## Change in volume per atom and distance to the site's neighbours of point defects in crystals that contain silicon

Here are 15 point defects in crystals that contain silicon, each with its change in volume per atom and distance to the site's neighbours. The numbers come from calculations with r2SCAN, run in VASP 6.6.1.

\begin{tabular}{lrrrr}
\hline
crystal & crystal structure & defect & change in volume (\%) & mean distance to neighbours (Å) \\
\hline
TiSi2 & Cmcm & 12.5\% Sb & 7.47 & 2.907 \\
NiPdSi2 & Pmm2 & 6.25\% C & -1.01 & 2.550 \\
Zr3SiO8 & Cmmm & Sb-doped, cell of 24 atoms & 0.28 & 2.118 \\
YIr2Si2 & P4/nmm & 12.5\% Zn & 1.07 & 2.526 \\
Si7Sn & P-4m2 & 3.57\% Ga & 0.40 & 2.402 \\
Si4GeSn3 & P-43m & As-doped, cell of 32 atoms & 0.54 & 2.502 \\
YRu2Si2 & I4/mmm & Ge-doped, cell of 25 atoms & 0.64 & 2.454 \\
LaScSi2O7 & C2 & 4.76\% N & 0.92 & 1.707 \\
Zr3Ti2Si3 & P6\_3/mcm & W-doped, cell of 32 atoms & -0.55 & 2.691 \\
IrSi & P2\_13 & Fe-doped, cell of 32 atoms & -1.22 & 2.666 \\
SiGe5 & P-3m1 & 10\% In & 3.50 & 2.634 \\
SnSiO4 & Pc & 12.5\% N & 1.94 & 1.743 \\
V5SiB2 & I4/mcm & 25\% Cl & 3.25 & 2.300 \\
Si5GeN8 & I-4 & 10\% In & 4.57 & 2.091 \\
PdPtSi2 & Pmc2\_1 & 12.5\% Ge & 1.24 & 2.649 \\
\hline
\end{tabular}

Sorting the crystals by change in volume per atom does not sort them by distance to the site's neighbours in any recognisable way. On average, the distance to the site's neighbours is 1.856 Å for the 3 crystals that contain oxygen. For the rest, it is 2.531 Å.